A look at formation energy, density of states near the Fermi level, volume per atom and density in crystals that contain palladium

Here 10 crystals that contain palladium are set side by side by their formation energy, density of states near the Fermi level, volume per atom and density. Every value was computed with optB88-vdW using SIESTA 5.4.2.

| crystal | structure | formation energy (eV/atom) | DOS within 0.2 eV of the Fermi level (states/eV per atom) | volume per atom (Å³) | density (g/cm³) |
|---|---|---|---|---|---|
| CoNiPdSi6 | Imm2 | -0.228 | 0.250 | 14.472 | 5.00 |
| NiPdRuSi6 | Imm2 | -0.196 | 0.264 | 15.291 | 5.25 |
| LiMgPdSn | F-43m | -0.586 | 0.277 | 17.451 | 6.10 |
| NiPdPtSi6 | Imm2 | -0.188 | 0.301 | 15.887 | 6.14 |
| NiPdIrSi6 | Imm2 | -0.249 | 0.217 | 15.437 | 6.28 |
| PdPtSe2 | R3m | -0.171 | 0.608 | 20.564 | 9.27 |
| Ni2PdSn | Heusler | -0.152 | 0.633 | 14.387 | 9.88 |
| Ni3Pd3Sn2 | Pmm2 | -0.193 | 0.606 | 14.981 | 10.15 |
| Ag2Pd3Sn | C2/m | -0.267 | 0.347 | 17.125 | 10.56 |
| PdPb2 | I4/mmm | -0.145 | 0.625 | 25.550 | 11.28 |

Broadly speaking, a higher density goes hand in hand with a higher density of states near the Fermi level in this table. The trend does not always hold. NiPdIrSi6 has a higher density than NiPdRuSi6 (6.28 g/cm³ against 5.25 g/cm³), yet its density of states near the Fermi level is lower: 0.217 states/eV per atom compared with 0.264 states/eV per atom.

The highest density in the table belongs to PdPb2, at 11.28 g/cm³, while CoNiPdSi6 sits at the other end with 5.00 g/cm³. Taken as a group, the 4 crystals that contain silicon reach an average density of 5.67 g/cm³, whereas the rest average 9.54 g/cm³.